Density of states near the Fermi level, maximum atomic spin moment and work function in a set of films with (0001) faces

All of the numbers in the following table come from calculations with PBEsol, run in VASP. They give the density of states near the Fermi level, maximum atomic spin moment and work function of 6 films with (0001) faces.

| crystal | crystal structure | film | DOS within 0.2 eV of the Fermi level (states/eV per atom) | max. spin moment of an atom (μB) | work function (eV) |
|---|---|---|---|---|---|
| VWSi4(0001) | – | 9 Å, V at the surface | 0.61 | 0.72 | 4.171 |
| CrSn2(0001) | P6_422 | 12.4 Å | 0.78 | 3.41 | 4.185 |
| GaFe3(0001) | P6_3/mmc | 8.2 Å | 0.83 | 2.45 | 4.962 |
| TaCo3(0001) | – | 10 Å, Co at the surface | 0.91 | 1.07 | 5.008 |
| Co(0001) | P6_3/mmc | 9.9 Å | 0.95 | 1.66 | 5.084 |
| NiPdPt(0001) | – | 13 Å, Pd at the surface | 1.60 | 0.92 | 5.138 |

The order of the crystals by work function and their order by density of states near the Fermi level match exactly, from the first entry to the last. Of all the crystals listed, NiPdPt(0001) has the largest work function (5.138 eV) and VWSi4(0001) the smallest (4.171 eV).